# Comparing densities of states near the Fermi level among crystals of space group P-6m2 that contain carbon

The table below lists the calculated densities of states near the Fermi level of 9 crystals of space group P-6m2 that contain carbon, obtained with PBEsol in FLEUR MaX-R8.1. The mean atomic mass in the table requires no calculation, since it follows from the formula.

```
crystal    mean atomic mass (u)  DOS within 0.2 eV of the Fermi level (states/eV per atom)
VMnC2                     32.48                                                      0.328
Ta2Mo3C5                  70.98                                                      0.418
NbMoSiC                   57.24                                                      0.463
TaVCN                     64.48                                                      0.517
ZnCr4SiC2                 40.68                                                      0.689
Ta2Nb3C5                  70.07                                                      0.788
ZnCr4GeC2                 46.25                                                      0.811
Ta2V3C5                   57.48                                                      0.959
ZnCr4SnC2                 52.01                                                      0.981
```

- At one end of the range sits ZnCr4SnC2, with a density of states near the Fermi level of 0.981 states/eV per atom. At the other end is VMnC2, with 0.328 states/eV per atom.
- The mean atomic mass does not follow the density of states near the Fermi level in any clear way across this set.
- The series ZnCr4SiC2 0.689 states/eV per atom, ZnCr4GeC2 0.811 states/eV per atom, ZnCr4SnC2 0.981 states/eV per atom shows the density of states near the Fermi level growing steadily as one element moves down its group.